Calculations with SG4 in VASP supplied the minimum direct gap, density and volume per atom shown below for 10 crystals that contain barium. Mean atomic masses are derived from the formulae, not from the calculations.

```
crystal,structure,mean atomic mass (u),minimum direct gap (eV),density (g/cm³),volume per atom (Å³)
Ba2Al3GaO8,P3,39.52,4.02,4.372,15.0
BaScGeF,P4/nmm,68.48,0.58,4.644,24.5
BaSrTe2,R-3m,120.04,1.99,5.133,38.8
Ba2Cu2O3,C2/m,64.25,1.99,5.197,20.5
Ba2GaIn3O8,P3,58.35,1.65,5.319,18.2
Ba2HfSe2S2,I4/mmm,96.46,0.47,5.781,27.7
Ba2MgO3,P-3m1,57.83,2.27,5.808,16.5
BaTiO3,Amm2,46.64,2.40,6.106,12.7
BaZrO3,cubic perovskite,55.31,3.37,6.282,14.6
BaSnO3,cubic perovskite,60.81,1.35,7.197,14.0
```

On the whole, the mean atomic mass is higher where the volume per atom is larger. Compared with BaSnO3, Ba2Al3GaO8 has the larger volume per atom (15.0 Å³ against 14.0 Å³) and yet the lower mean atomic mass (39.52 u against 60.81 u). The 7 crystals that contain oxygen have a mean volume per atom of 15.9 Å³, against 30.3 Å³ for the others. At one end of the range stands BaSrTe2, with a volume per atom of 38.8 Å³. At the other stands BaTiO3, with 12.7 Å³.